**Results for point defects in crystals that contain niobium: defect formation energy, outward shift of the neighbours and density of states near the Fermi level**

We calculate the defect formation energy, outward shift of the neighbours and density of states near the Fermi level of 13 point defects in crystals that contain niobium with PBEsol in VASP 6.6.1, and the table below gives the results.

| crystal | crystal structure | defect | defect formation energy (eV) | mean outward shift of neighbours (Å) | DOS within 0.4 eV of the Fermi level (states/eV per atom) |
|---|---|---|---|---|---|
| TaNbV2O8 | Cmm2 | Nb-on-V antisite (site 2 of 2), cell of 24 atoms | 0.115 | 0.02 | 0.412 |
| TaNbCN | R3m | C-on-N antisite, cell of 28 atoms | 1.111 | −0.05 | 0.327 |
| NbSiC2 | R3m | C vacancy (next to 3 Nb and 1 Si), cell of 27 atoms | 0.649 | −0.08 | 0.389 |
| TiNbO4 | Pmma | Ti-on-Nb antisite, cell of 24 atoms | −2.105 | −0.02 | 0.572 |
| NbO | Pm-3m | Nb vacancy, cell of 23 atoms | −2.314 | 0.02 | 0.369 |
| TaNbIn2N4 | P-6m2 | In-on-Nb antisite, cell of 32 atoms | 4.748 | 0.10 | 0.208 |
| TaNb2N3 | P-62m | N vacancy, cell of 35 atoms | 4.919 | 0.01 | 0.204 |
| Ti2TaNbAl12 | Pmmm | Ta-on-Al antisite (site 1 of 6), cell of 32 atoms | 0.874 | 0.02 | 0.328 |
| TaNbC2 | R-3m | Nb vacancy, cell of 27 atoms | 4.470 | 0.03 | 0.281 |
| Nb2MoSi6 | C222 | Si vacancy (next to 3 Mo, 2 Nb and 9 Si), cell of 35 atoms | 2.428 | −0.05 | 0.361 |
| NbMo | Cmm2 | Nb vacancy (site 1 of 3), cell of 23 atoms | 3.467 | −0.02 | 0.770 |
| TiTa2NbC4 | R3m | Ta vacancy (site 2 of 2), cell of 31 atoms | 4.772 | 0.03 | 0.270 |
| Ta5NbC3N3 | Imm2 | C-on-N antisite (next to 5 Ta), cell of 36 atoms | 2.614 | 0.00 | 0.348 |

The density of states near the Fermi level is highest for the Nb vacancy in NbMo, at 0.770 states/eV per atom, and lowest for the N vacancy in TaNb2N3, at 0.204 states/eV per atom. Crystals with a higher defect formation energy mostly have a lower density of states near the Fermi level.

The Nb vacancy in NbMo and the Nb vacancy in NbO go against this tendency: the Nb vacancy in NbMo has the higher defect formation energy (3.467 eV against −2.314 eV), yet its density of states near the Fermi level is higher, 0.770 states/eV per atom against 0.369 states/eV per atom. The 8 crystals that contain tantalum have a mean density of states near the Fermi level of 0.297 states/eV per atom, the others one of 0.492 states/eV per atom.